The table lists the Young's modulus and Drude plasma energy of 11 crystals of two elements, calculated with r2SCAN in the unnamed code.

| crystal | structure | Young's modulus (GPa) | Drude plasma energy (eV) |
|---|---|---|---|
| LuB2 | P6/mmm | 411.6 | 5.851 |
| NbC | NiAs type | 352.2 | 5.425 |
| NbMo2 | I4/mmm | 268.4 | 7.269 |
| CuIr | Pmmn | 241.0 | 5.334 |
| Ta2Co | I4/mcm | 219.9 | 3.707 |
| PtSi2 | Pnnm | 200.2 | 4.047 |
| TiAl | P4/mmm | 194.1 | 4.983 |
| ZnPt | P4/mmm | 192.7 | 7.586 |
| TaNb2 | cubic Laves | 162.2 | 4.294 |
| LaAl2 | cubic Laves | 119.8 | 3.787 |
| CaCd | CsCl type | 52.7 | 6.489 |

No clear connection between Drude plasma energy and Young's modulus appears among the crystals listed.